Using VASP 6.6.1 at the GAM level, we have calculated the volume per atom and elastic constant C12 of 9 crystals of three elements, and the table below sets them side by side.

| crystal | structure | volume per atom (Å³) | C12 (GPa) |
|---|---|---|---|
| SrB2C2 | I4/mcm | 12.0 | 180.48 |
| NiPt2Sn | P4/mmm | 15.6 | 125.19 |
| Al2CoNi | Heusler | 11.9 | 115.57 |
| Al2NiAg | Heusler | 14.3 | 112.01 |
| NbAl3Ni2 | P4/mmm | 13.5 | 84.60 |
| Mg4Se3S | P-43m | 26.3 | 36.78 |
| SrCa2S3 | P-3m1 | 25.2 | 27.91 |
| SrCa2Se3 | P-3m1 | 29.1 | 22.54 |
| SrCa2Te3 | P-3m1 | 36.2 | 17.39 |

On the whole, crystals with a larger volume per atom tend to have a lower elastic constant C12, although the trend is not without exceptions. Looking closely, NiPt2Sn and NbAl3Ni2 do not fit the pattern. The volume per atom is 15.6 Å³ for NiPt2Sn and 13.5 Å³ for NbAl3Ni2, while the elastic constant C12 is 125.19 GPa for NiPt2Sn and 84.60 GPa for NbAl3Ni2, so the elastic constant C12 of NiPt2Sn is higher. Along SrCa2S3 27.91 GPa, SrCa2Se3 22.54 GPa, SrCa2Te3 17.39 GPa, where only one element changes and it descends its group, the elastic constant C12 decreases at every step.